Below are 7 point defects in crystals that contain cobalt. For each one the table gives the density of states near the Fermi level, change in volume per atom, maximum atomic spin moment and distance to the site's neighbours, as calculated with PBE in VASP.

| crystal | crystal structure | defect | DOS within 0.4 eV of the Fermi level (states/eV per atom) | change in volume (%) | max. spin moment of an atom (μB) | mean distance to neighbours (Å) |
|---|---|---|---|---|---|---|
| Fe2CoNi | P4/mmm | 25% Zn | 1.104 | 1.275 | 2.71 | 2.658 |
| Al4Co | R-3m | 14.3% Mn | 0.537 | 0.520 | 2.84 | 2.550 |
| Co | fcc | 6.25% Ru | 1.286 | 2.387 | 1.74 | 2.541 |
| Co2Ni9Pt | P4/mmm | 5.56% Cu | 1.450 | 0.405 | 1.80 | 2.510 |
| MnFe2Co | P2/m | 25% Ni | 1.199 | 2.412 | 2.63 | 2.483 |
| FeCo3S8 | R-3 | Se-doped, cell of 24 atoms | 0.432 | 1.303 | 0.89 | 2.332 |
| Co3S4 | Fd-3m | Zn-doped, cell of 28 atoms | 0.615 | 3.014 | 0.65 | 2.307 |

There is a general tendency for the distance to the site's neighbours to be larger in crystals whose maximum atomic spin moment is larger. Exceptions exist. For MnFe2Co with 25% Ni, the maximum atomic spin moment is 2.63 μB and the distance to the site's neighbours 2.483 Å, for Co with 6.25% Ru they are 1.74 μB and 2.541 Å, so the maximum atomic spin moment of MnFe2Co with 25% Ni is larger while its distance to the site's neighbours is smaller. For distance to the site's neighbours, the extremes are Fe2CoNi with 25% Zn (2.658 Å), with the largest value, and Zn-doped Co3S4 (2.307 Å), with the smallest value.